### A computational survey of minimum direct gap and electronic permittivity in crystals of three elements

The following table summarizes calculated minimum direct gap and electronic permittivity for 7 crystals of three elements. The calculations employed PBEsol+D3(BJ) as implemented in Quantum ESPRESSO. The crystal structures entering these calculations had been optimized with r2SCAN. Values of the mean atomic mass follow from the formula of each crystal and are not calculation results.

<table>
<tr><th>crystal</th><th>structure</th><th>mean atomic mass (u)</th><th>minimum direct gap (eV)</th><th>electronic relative permittivity</th></tr>
<tr><td>KMgF3</td><td>cubic perovskite</td><td>24</td><td>7.52</td><td>2.118</td></tr>
<tr><td>CsMgF3</td><td>cubic perovskite</td><td>43</td><td>6.82</td><td>2.502</td></tr>
<tr><td>Ba2SnO4</td><td>I4/mmm</td><td>65</td><td>3.09</td><td>4.378</td></tr>
<tr><td>Ba2GeO4</td><td>I4/mmm</td><td>59</td><td>2.94</td><td>4.548</td></tr>
<tr><td>Mg3ZnSe4</td><td>P-43m</td><td>57</td><td>2.05</td><td>5.350</td></tr>
<tr><td>Mg3ZnTe4</td><td>P-43m</td><td>81</td><td>1.78</td><td>6.382</td></tr>
<tr><td>Zn4SeS3</td><td>P-43m</td><td>55</td><td>1.72</td><td>6.441</td></tr>
</table>

Sorting by electronic permittivity and sorting by minimum direct gap give the same list of crystals in opposite directions. The minimum direct gap ranges from 1.72 eV for Zn4SeS3 to 7.52 eV for KMgF3. For the 3 entries that contain zinc, the mean minimum direct gap amounts to 1.85 eV, as against 5.09 eV for the rest.